**Results for crystals of four elements: formation energy and volume per atom**

The table lists the formation energy and volume per atom of 12 crystals of four elements. All values were calculated with PBE+U in VASP.

| crystal | structure | formation energy (eV/atom) | volume per atom (Å³) |
|---|---|---|---|
| TiVMn2O6 | P-1 | −2.587 | 10.54 |
| VCoBi2O6 | C2/c | −1.825 | 12.64 |
| SrVMn2O7 | Pmmn | −2.149 | 14.46 |
| Gd2LuRu4Ge4 | Immm | −0.536 | 18.27 |
| CrCdNiO4 | Cmcm | −1.490 | 13.00 |
| Na2Li3Fe5O10 | P-1 | −1.881 | 10.12 |
| CaNdMn2O6 | Pmn2_1 | −2.762 | 11.52 |
| NaYMn2O6 | Pmn2_1 | −2.390 | 10.61 |
| MgVTlO4 | Pnma | −2.243 | 14.72 |
| Mn6Cu2AgO12 | P-3 | −1.585 | 10.50 |
| La3TiCoO8 | Cmcm | −3.295 | 14.71 |
| KLiMnO2 | C2/m | −1.867 | 14.11 |

The formation energy is highest for Gd2LuRu4Ge4, with −0.536 eV/atom. It is lowest for La3TiCoO8, with −3.295 eV/atom. The data give no clear trend between the formation energy and the volume per atom. Compare Na2Li3Fe5O10 with KLiMnO2. Their values of formation energy are close, at −1.881 eV/atom and −1.867 eV/atom. Their values of volume per atom are not: 10.12 Å³ and 14.11 Å³.